Band gap, mean nearest-neighbour distance and density of crystals of space group P4/mmm that contain fluorine

For 11 crystals of space group P4/mmm that contain fluorine we have calculated the band gap, mean nearest-neighbour distance and density with PBEsol, using Quantum ESPRESSO 7.5, and the results are collected in the following table. The mean atomic mass in the table is not a result of the calculations. It follows directly from the formula.

```
crystal   mean atomic mass (u)  band gap (eV)  mean nearest-neighbour distance (Å)  density (g/cm³)
CsNaF2                   48.47           3.98                                2.763              3.7
Cu2ClF                   45.38           0.00                                2.229              5.7
RbNaF2                   36.61           4.75                                2.636              3.3
Rb2BrF                   67.46           4.32                                3.215              3.4
Rb2ClF                   56.35           4.78                                3.099              3.1
KAgF3                    40.79           0.00                                2.331              4.2
Rb2IF                    79.21           3.88                                3.403              3.3
Pb2SbF                  138.79           0.00                                2.713              8.6
K2IF                     56.02           4.12                                3.244              2.7
K2SnPbF6                 51.81           1.96                                2.520              4.1
CuPbPF                   80.18           0.00                                2.276              7.2
```

Along the series Rb2ClF 4.78 eV, Rb2BrF 4.32 eV, Rb2IF 3.88 eV, in which a single element moves down its group, the band gap goes down with every step. As a broad tendency, the crystals with the larger band gap are those with the lower density, but the tendency admits exceptions. Compare RbNaF2 with K2IF. The band gap is 4.75 eV for RbNaF2 and 4.12 eV for K2IF, so that of RbNaF2 is larger. Even so, the density of RbNaF2, 3.3 g/cm³, is higher than that of K2IF, 2.7 g/cm³.